**The maximum shift of a host atom, outward shift of the neighbours and defect formation energy of point defects in crystals that contain aluminium, as calculated**

The table below gives the maximum shift of a host atom, outward shift of the neighbours and defect formation energy of 19 point defects in crystals that contain aluminium, as calculated with PET-OMat-S in UPET 0.3.1.

```
crystal	crystal structure	defect	max. shift of a host atom (Å)	mean outward shift of neighbours (Å)	defect formation energy (eV)
Al3InSb4	Amm2	Sb-on-Al antisite (site 2 of 2), cell of 32 atoms	0.31	0.3	1.3
InAlSb2	Pmn2_1	Sb-on-Al antisite, cell of 32 atoms	0.30	0.3	1.3
LuAlNiRe	F-43m	Lu-on-Re antisite, cell of 32 atoms	0.22	0.2	-0.6
ScAlIn2O6	R3	In-on-Al antisite, cell of 40 atoms	0.22	0.2	3.9
Al5GaN6	Cm	Al vacancy (site 4 of 5), cell of 35 atoms	0.20	0.2	9.4
AlTlSeS	R3m	Al-on-Se antisite, cell of 28 atoms	0.18	0.2	3.1
Al5GaAs6	C2/m	Ga-on-Al antisite (site 2 of 3), cell of 36 atoms	0.05	0.0	0.5
AlInSbP	Pmm2	P-on-Al antisite, cell of 32 atoms	0.26	0.0	1.8
AlGaSbAs	Pm	Al-on-As antisite (site 1 of 4), cell of 32 atoms	0.08	0.0	2.4
HfAl2	P6_3/mmc	Hf vacancy, cell of 35 atoms	0.04	0.0	2.7
Nb2AlC	P6_3/mmc	Nb vacancy, cell of 31 atoms	0.07	0.0	3.9
AlCu3	Cu3Au type	Cu-on-Al antisite, cell of 32 atoms	0.01	0.0	0.0
AlPt3	I4/mcm	Al vacancy, cell of 31 atoms	0.09	0.0	0.7
CeAl2	cubic Laves	Ce vacancy, cell of 23 atoms	0.17	0.0	0.7
Al10WMo	P312	Al vacancy (site 3 of 5), cell of 35 atoms	0.10	0.0	1.5
AlIn3As2P2	Pm	Al-on-In antisite (site 3 of 3), cell of 32 atoms	0.15	-0.1	-0.6
Al6Sb2As3P	Cm	As vacancy (site 2 of 3), cell of 35 atoms	0.53	-0.2	3.8
AlIn2Sb3	P3m1	In vacancy (site 1 of 2), cell of 23 atoms	0.41	-0.4	2.2
AlTlAsP	P3m1	Tl vacancy, cell of 35 atoms	0.74	-0.5	0.8
```

The 3 crystals that contain gallium have a mean defect formation energy of 4.1 eV, and the others one of 1.7 eV. Within this table, the defect formation energy gives no clear indication of the maximum shift of a host atom.